For 8 crystals of space group F-43m that contain fluorine, we calculated the maximum zone-centre phonon frequency without LO shift and lattice parameter a with PBE, using VASP. The results are collected in the table below.

| crystal | max. phonon at Γ, no LO shift (cm⁻¹) | a (Å) |
|---|---|---|
| BaBIF4 | 987.8 | 8.2254 |
| KAgSiF6 | 667.2 | 8.3766 |
| Li4CoF7 | 647.9 | 8.3653 |
| Li4FeF7 | 641.0 | 8.3970 |
| KNaGeF6 | 582.3 | 8.2890 |
| CsRbVF6 | 578.2 | 8.9835 |
| KAgGeF6 | 558.3 | 8.5665 |
| KAgSnF6 | 517.4 | 8.8836 |

At the top end of the maximum zone-centre phonon frequency without LO shift values sits BaBIF4 with 987.8 cm⁻¹. At the bottom end is KAgSnF6 with 517.4 cm⁻¹. Crystals with a larger lattice parameter a tend to have a lower maximum zone-centre phonon frequency without LO shift, though not necessarily without exceptions. One departure concerns KAgSiF6 and KNaGeF6. With 8.3766 Å, KAgSiF6 has a larger lattice parameter a than KNaGeF6 with 8.2890 Å, but its maximum zone-centre phonon frequency without LO shift is higher: 667.2 cm⁻¹ compared with 582.3 cm⁻¹. Down the group, the maximum zone-centre phonon frequency without LO shift decreases without interruption: KAgSiF6 667.2 cm⁻¹, KAgGeF6 558.3 cm⁻¹, KAgSnF6 517.4 cm⁻¹.